Below are the formation energies of 14 crystals of three elements, obtained from PBE+D3(BJ) calculations in GPAW. The mean atomic mass is independent of the calculations, being determined by the formula.

```
crystal     structure  mean atomic mass (u)  formation energy (eV/atom)
InSbTe3           R3m                 123.9                     -0.1856
NbSbO4         Pmn2_1                  46.4                     -2.0619
ScVTe10          Amm2                 114.3                     -0.2865
Pt3Sn2Se10      P-3m1                 107.5                     -0.3702
B7SbP8          P-6m2                  27.8                      0.3492
GaAuCl4          Cmmm                  68.1                     -0.7087
SnSeS            P2/m                  76.6                     -0.4597
AlB3P4          P-6m2                  22.9                      0.4509
In2AsP           P3m1                  83.9                     -0.1845
GeSn2O2         I-4m2                  68.4                     -0.4899
AsHO3             R-3                  24.8                     -0.7803
Hf3TeSe5           R3                 117.5                     -1.2430
HfSeS             R3m                  96.5                     -1.3253
Re4Se5S3           Cm                 103.0                     -0.3250
```

Across the table, the mean atomic mass varies without evident dependence on the formation energy. The 3 crystals that contain phosphorus have a mean formation energy of 0.2052 eV/atom, the others one of -0.7487 eV/atom.